Below are the minimum optical phonon frequency and Debye temperature of 15 crystals of space group P-43m. Each value was computed with PBE in GPAW 26.7.0.

| crystal | min. optical phonon at Γ (cm⁻¹) | elastic Debye temperature (K) |
|---|---|---|
| Si3SnC4 | 217 | 829 |
| Ge5C3 | 135 | 546 |
| Al4As3P | 100 | 413 |
| Si3Ge5 | 86 | 417 |
| Al4SbAs3 | 83 | 351 |
| Ge7C | 82 | 367 |
| SiGe7 | 74 | 349 |
| Sn5C3 | 71 | 290 |
| Mg4TeSe3 | 69 | 232 |
| Si5Sn3 | 69 | 360 |
| Zn4TeSe3 | 64 | 254 |
| NaCaIn3P4 | 62 | 253 |
| NaSrIn3P4 | 62 | 206 |
| Cd4Te3Se | 37 | 164 |
| Hg4Te3Se | 16 | 134 |

Sorted by minimum optical phonon frequency, the crystals fall roughly into the same order by Debye temperature. A higher minimum optical phonon frequency usually comes with a higher Debye temperature. Compare SiGe7 (minimum optical phonon frequency 74 cm⁻¹, Debye temperature 349 K) with Si5Sn3 (minimum optical phonon frequency 69 cm⁻¹, Debye temperature 360 K). The minimum optical phonon frequency is higher for SiGe7, but the Debye temperature is lower, contrary to the tendency. The 4 crystals that contain carbon have a mean Debye temperature of 508 K. For the others the mean is 285 K. Si3SnC4 has the highest Debye temperature in the table (829 K). The lowest Debye temperature is found for Hg4Te3Se (134 K).